## Data brief: maximum atomic spin moment and maximum gap near the Fermi level of point defects in crystals that contain sulfur

Calculations with HSE03 in VASP 6.6.1 gave the maximum atomic spin moment and maximum gap near the Fermi level of 8 point defects in crystals that contain sulfur, which are listed in the table. Before these calculations, the structures were relaxed with PBEsol.

| crystal | crystal structure | defect | max. spin moment of an atom (μB) | max. gap near the Fermi level (eV) |
|---|---|---|---|---|
| BaFe2S4 | P6_322 | Zn-doped, cell of 28 atoms | 3.55 | 0.51 |
| CaSO4 | Cmcm | 25% Y | 0.70 | 6.98 |
| MoS2 | – | 7.14% Sb, sheet | 0.17 | 1.76 |
| CsCSN | Pnma | 12.5% B | 0.45 | 3.72 |
| Cd3SeS2 | Cm | Cd vacancy (site 5 of 6), cell of 35 atoms | 0.20 | 1.62 |
| Cd5SeS4 | Cm | Mn-doped, cell of 30 atoms | 4.41 | 1.63 |
| La2SO2 | P-3m1 | H interstitial, cell of 31 atoms | 0.29 | 2.45 |
| Al2SeS | – | Al vacancy (next to 1 Al and 3 S), sheet, cell of 35 atoms | 0.08 | 1.86 |

The largest maximum gap near the Fermi level in the table belonged to CaSO4 with 25% Y (6.98 eV), the smallest to Zn-doped BaFe2S4 (0.51 eV). Sorting by the maximum atomic spin moment did not bring the maximum gap near the Fermi level into any clear order here.